Calculated substitution energy, distance to the site's neighbours, change in volume per atom and maximum gap near the Fermi level of point defects in crystals that contain selenium

Values of substitution energy, distance to the site's neighbours, change in volume per atom and maximum gap near the Fermi level are given for 13 point defects in crystals that contain selenium. All were obtained from PBEsol calculations performed with the unnamed code.

```
crystal      crystal structure                      defect  substitution energy (eV)  mean distance to neighbours (Å)  change in volume (%)  max. gap near the Fermi level (eV)
In2SeS2                 I4_1md  Po-doped, cell of 40 atoms                     0.854                           2.8795                   1.9                                1.41
Zn3Cd3TeSe5               P3m1  Cl-doped, cell of 36 atoms                     0.789                           2.7773                   1.8                                0.30
Zn4BeTe2Se3               Imm2  Al-doped, cell of 30 atoms                     1.233                           2.5558                   1.3                                1.10
Cd5TeSeS3                  R3m   I-doped, cell of 40 atoms                     0.155                           2.9732                   1.2                                0.32
Sr5TeSe4                  I4/m  As-doped, cell of 40 atoms                     3.010                           3.1432                   0.2                                1.49
Sc2Ge2Te4Se                 Cm  Zn-doped, cell of 36 atoms                     2.922                           2.8973                  -0.2                                0.50
MnGa2Se4                   I-4  Al-doped, cell of 35 atoms                    -0.665                           2.4213                  -0.6                                0.67
Ga2HgSe4                   I-4   S-doped, cell of 35 atoms                    -0.145                           2.3895                  -0.6                                0.94
Cd3SeS2                     Cm   P-doped, cell of 36 atoms                     2.099                           2.4845                  -0.8                                0.68
Zn3Ga2Se6                   R3   S-doped, cell of 33 atoms                    -0.298                           2.3571                  -1.0                                1.20
CuBSe2                   I-42d   S-doped, cell of 32 atoms                    -0.518                           1.9483                  -1.1                                1.34
In5AgSe4S4               P-42m  Al-doped, cell of 28 atoms                    -0.933                           2.3586                  -1.6                                0.23
La2SeO2                  P-3m1  Ti-doped, cell of 30 atoms                     3.402                           1.9383                  -2.2                                1.93
```

The change in volume per atom ranges from -2.2 % for Ti-doped La2SeO2 to 1.9 % for Po-doped In2SeS2. In general, the distance to the site's neighbours is larger where the change in volume per atom is larger. Po-doped In2SeS2 departs from this tendency: its change in volume per atom is larger than that of As-doped Sr5TeSe4 (1.9 % against 0.2 %), yet its distance to the site's neighbours is smaller (2.8795 Å against 3.1432 Å). All defects are neutral, and their energies refer to atoms exchanged with the pure elements.